### Calculated formation energy, density of states near the Fermi level, volume per atom and density of crystals of space group Fm-3m

Calculated values of the formation energy, density of states near the Fermi level, volume per atom and density are presented for 8 crystals of space group Fm-3m. The calculations were carried out with VASP 6.6.1 at the revPBE level.

\begin{tabular}{lrrrr}
\hline
crystal & formation energy (eV/atom) & DOS within 0.2 eV of the Fermi level (states/eV per atom) & volume per atom (Å³) & density (g/cm³) \\
\hline
CaLaTi2O6 & -3.0000 & 0.276 & 12.3 & 5.003 \\
Sr2OsGeO6 & -1.7025 & 0.391 & 12.4 & 7.143 \\
Ni3Pd & 0.1122 & 1.560 & 12.5 & 9.396 \\
Ni3Pt & 0.0340 & 1.633 & 12.5 & 12.278 \\
CaLaRu2O6 & -1.6938 & 0.495 & 12.6 & 6.298 \\
Ni3Sb & -0.1028 & 0.704 & 13.3 & 9.297 \\
Ni3Sn & -0.1261 & 0.747 & 13.3 & 9.169 \\
CaLaTa2O6 & -2.5868 & 0.340 & 13.5 & 7.843 \\
\hline
\end{tabular}

Ni3Pd shows the highest formation energy of the set (0.1122 eV/atom). At the other end lies CaLaTi2O6, with -3.0000 eV/atom. On the whole, the data show a positive tendency, with a higher density of states near the Fermi level mostly found alongside a higher formation energy. Ni3Pd and Ni3Pt run counter to this tendency. The formation energy of Ni3Pd (0.1122 eV/atom) exceeds that of Ni3Pt (0.0340 eV/atom), whereas the density of states near the Fermi level of Ni3Pd (1.560 states/eV per atom) is lower than that of Ni3Pt (1.633 states/eV per atom). Among the 4 crystals that contain oxygen, the mean formation energy is -2.2458 eV/atom. The remaining crystals have a mean of -0.0207 eV/atom. revPBE generally yields volumes slightly larger than measured, and hence densities that are slightly too low.